Computed formation energy, density and lattice parameter a for crystals of space group P2/m that contain tellurium

For 7 crystals of space group P2/m that contain tellurium, the formation energy, density and lattice parameter a given in the table were obtained from AM05 calculations performed with SIESTA. The column of mean atomic masses is derived from the formulas and is not a result of the calculations.

```
crystal     formation energy (eV/atom)  mean atomic mass (u)  density (g/cm³)  a (Å)
Bi2P2Te2S                         0.11                109.60              7.0  6.714
Bi4P4TeS5                         0.10                 89.12              6.0  7.746
Bi4P4Te3S3                        0.10                102.77              6.7  6.481
TaPt2WTe8                        -0.05                147.98              9.3  5.969
TaPt2SnTe8                       -0.17                142.55              8.6  5.811
PdPtTe4                          -0.27                135.32              9.1  5.169
PdPtTe2Se2                       -0.27                119.11              8.7  5.112
```

The lattice parameter a ranges from 5.112 Å for PdPtTe2Se2 to 7.746 Å for Bi4P4TeS5. A larger lattice parameter a is mostly found in crystals whose formation energy is also higher. Not all pairs follow the trend. For Bi2P2Te2S, the formation energy is higher than for Bi4P4TeS5 (0.11 eV/atom against 0.10 eV/atom), while the lattice parameter a of Bi2P2Te2S (6.714 Å) is smaller than that of Bi4P4TeS5 (7.746 Å). For the 3 crystals that contain sulfur, the mean lattice parameter a amounts to 6.980 Å, whereas the other crystals have a mean of 5.515 Å.